**Point defects in crystals that contain gallium compared by defect formation energy, outward shift of the neighbours and maximum shift of a host atom**

SevenNet-l3i5 calculations in SevenNet gave the defect formation energy, outward shift of the neighbours and maximum shift of a host atom listed here for 7 point defects in crystals that contain gallium.

```
crystal     crystal structure                                                      defect  defect formation energy (eV)  mean outward shift of neighbours (Å)  max. shift of a host atom (Å)
GaMo2C               P6_3/mmc                                Mo vacancy, cell of 31 atoms                         1.236                                   0.0                           0.07
AlGa2As2P                  Pm  As-on-P antisite (next to 3 Al and 1 Ga), cell of 24 atoms                         0.263                                   0.1                           0.08
AlGa2As3                 P3m1                                Al vacancy, cell of 53 atoms                         2.350                                  -0.2                           0.25
Al5GaAs5P                P3m1            P-on-Al antisite (site 2 of 5), cell of 36 atoms                         1.072                                   0.1                           0.33
AlGa2In3P6               P3m1                   P vacancy (site 5 of 6), cell of 35 atoms                         1.649                                  -0.3                           0.40
AlGaIn4As6                 Cm                  As vacancy (site 3 of 4), cell of 35 atoms                         1.948                                  -0.4                           0.66
AlGaSbP                   R3m                                 P vacancy, cell of 27 atoms                         2.094                                  -0.4                           1.64
```

The largest maximum shift of a host atom belongs to the P vacancy in AlGaSbP (1.64 Å), the smallest to the Mo vacancy in GaMo2C (0.07 Å). Crystals with a larger maximum shift of a host atom mostly have a smaller outward shift of the neighbours. Compare the P-on-Al antisite in Al5GaAs5P and the Mo vacancy in GaMo2C: the maximum shift of a host atom is 0.33 Å against 0.07 Å, so larger for the P-on-Al antisite in Al5GaAs5P, but the outward shift of the neighbours of the P-on-Al antisite in Al5GaAs5P, 0.1 Å, is larger than the 0.0 Å of the Mo vacancy in GaMo2C. All defects are neutral. Energies refer to exchange of atoms with the pure elements.